# Band gap, mean nearest-neighbour distance and interlayer binding energy of sheets that contain tellurium

Listed below are 9 sheets that contain tellurium. Their band gap, mean nearest-neighbour distance and interlayer binding energy were calculated in SIESTA with LDA.

| crystal | form | band gap (eV) | mean nearest-neighbour distance (Å) | binding energy of the two layers (J/m²) |
|---|---|---|---|---|
| ScSbTe3 | turned 180°, Te over Te | 0.2 | 2.90 | 0.164 |
| SnBiSbTe4 | parallel, Te over Bi | 0.5 | 3.06 | 0.279 |
| PtTe | turned 180°, Te over Te | 0.0 | 2.61 | 0.441 |
| InTe | turned 180°, Te over a hollow | 0.9 | 2.79 | 0.234 |
| Ga2TeSe | parallel, Te over Ga | 0.9 | 2.49 | 0.183 |
| MoTeS | turned 180°, Te over Mo | 0.0 | 2.51 | 0.359 |
| Cr2TeSe2 | turned 180°, Te over Cr | 0.0 | 2.54 | 0.342 |
| CoTe2 | parallel, Te over a deeper Te | 0.0 | 2.51 | 0.815 |
| Bi2TeSe2 | parallel, Se over Bi | 0.7 | 2.94 | 0.236 |

Where interlayer binding energy is higher, band gap is mostly smaller. For InTe the interlayer binding energy is higher than for ScSbTe3 (0.234 J/m², 0.164 J/m²), but the band gap is larger (0.9 eV, 0.2 eV). CoTe2 tops the table in interlayer binding energy with 0.815 J/m², and ScSbTe3 comes last with 0.164 J/m².